### Calculated values of effective electron mass, minimum direct gap, effective hole mass and density for crystals that contain arsenic

For 8 crystals that contain arsenic, the effective electron mass, minimum direct gap, effective hole mass and density were calculated with LDA using VASP. The results are tabulated below.

| crystal | electron mass (mₑ) | minimum direct gap (eV) | hole mass (mₑ) | density (g/cm³) |
|---|---|---|---|---|
| Ba3Sn2As4 (P2_1/c) | 0.541 | 0.654 | 1.056 | 5.55 |
| LiAsI4 (C2/m) | 0.329 | 1.425 | 0.782 | 5.30 |
| Ga3In2As3P2 (R3m) | 0.031 | 0.407 | 0.082 | 5.20 |
| Ga5As3P2 (I-4m2) | 0.067 | 1.001 | 0.135 | 5.01 |
| AlIn7As2P6 (Pm) | 0.048 | 0.560 | 0.116 | 4.88 |
| Al2GaAs3 (I-4m2) | 0.103 | 1.253 | 0.184 | 4.31 |
| NaAg2AsS4 (I-42m) | 0.181 | 0.937 | 0.642 | 4.15 |
| Al3BAs4 (R3m) | 0.116 | 0.431 | 0.192 | 4.01 |

Across the table, the density ranged from 4.01 g/cm³ for Al3BAs4 to 5.55 g/cm³ for Ba3Sn2As4. Across the entries, the density and the effective electron mass varied without a clear pattern between them. Averaged over the 3 crystals that contain aluminium, the density was 4.40 g/cm³, against 5.04 g/cm³ for the rest.